# Point defects in crystals that contain niobium: density of states near the Fermi level and distance to the site's neighbours

The table lists density of states near the Fermi level and distance to the site's neighbours for 9 point defects in crystals that contain niobium, calculated with r2SCAN in the unnamed plane-wave code.

```
crystal	crystal structure	defect	DOS within 0.4 eV of the Fermi level (states/eV per atom)	mean distance to neighbours (Å)
NbB	Cmcm	Ga-doped, cell of 28 atoms	0.237	2.1108
TiTaNb2N4	P3m1	25% C, +1.5% biaxial strain in the (0001) plane	0.307	2.1446
Ba2TiNbO6	P4/mmm	P-doped, cell of 30 atoms	0.186	2.2827
NbC	rock salt	6.25% N	0.340	2.3036
NbSiC2	P3m1	P-doped, cell of 36 atoms	0.347	2.3674
NbCuPd6	P4/mmm	Fe-doped, cell of 32 atoms	0.636	2.7468
TiNbSi4	F222	Zr-doped, cell of 36 atoms	0.255	2.8919
Hf2Ti5NbSi8	Pmm2	Na-doped, cell of 32 atoms	0.529	2.9634
Nb	bcc	Gd-doped, cell of 32 atoms	1.371	2.9658
```

The data show a tendency for distance to the site's neighbours to increase with density of states near the Fermi level: entries with a higher density of states near the Fermi level mostly have a larger distance to the site's neighbours. The tendency does not hold for NbC with 6.25% N compared with Zr-doped TiNbSi4. With density of states near the Fermi level values of 0.340 states/eV per atom and 0.255 states/eV per atom, their distances to the site's neighbours are 2.3036 Å and 2.8919 Å, so the distance to the site's neighbours of NbC with 6.25% N is smaller. Gd-doped Nb has the largest distance to the site's neighbours, at 2.9658 Å. Ga-doped NbB has the smallest, at 2.1108 Å.